Listed below are the band gaps of 10 crystals of space group R-3, as calculated with PBE in SIESTA. Keep in mind that the mean atomic mass comes from the chemical formula, not from the calculations.

```
crystal    band gap (eV)  mean atomic mass (u)
Na2MgC2O6          4.310                  17.3
Li8PbO6            2.265                  23.9
AlGaF6             5.589                  26.3
MoGeH2O6           1.442                  26.7
CaSnB2O6           3.602                  27.6
La2TiZnO6          3.149                  48.7
Na2HfWO6           2.272                  50.4
Ti3Ni4             0.000                  54.1
AgMo6S8            0.000                  62.7
Ba2LaIrO6          0.000                  70.2
```

- The mean atomic mass and the band gap tend to move in opposite directions: where the mean atomic mass is higher, the band gap is usually smaller.
- This does not hold for CaSnB2O6 and Li8PbO6. The mean atomic mass of CaSnB2O6 is higher (27.6 u against 23.9 u), but its band gap of 3.602 eV is larger than the 2.265 eV of Li8PbO6.
- Compare La2TiZnO6 with MoGeH2O6 as well: with 48.7 u against 26.7 u, La2TiZnO6 has the higher mean atomic mass, but with 3.149 eV against 1.442 eV, its band gap is larger.